## Results for crystals that contain indium: elastic constant C11 and band gap

The table below lists the elastic constant C11 and band gap of 8 crystals that contain indium, calculated with r2SCAN in the unnamed code.

```
crystal    structure  C11 (GPa)  band gap (eV)
ScAl2InN4     P4/mmm      468.9           0.81
Zr3InN4        Pm-3m      441.6           0.00
Y2InN3         P-3m1      331.3           1.70
Y3InN4         Pm-3m      314.3           0.00
AlGaInAs3     P6_3mc      121.3           0.59
AlInP2         I-42d      117.0           2.00
ZnIn2Ag      Heusler       44.1           0.00
In2HgTe4       I-42m       39.4           0.87
```

In this set of crystals, the band gap and the elastic constant C11 do not appear to be related in any clear way.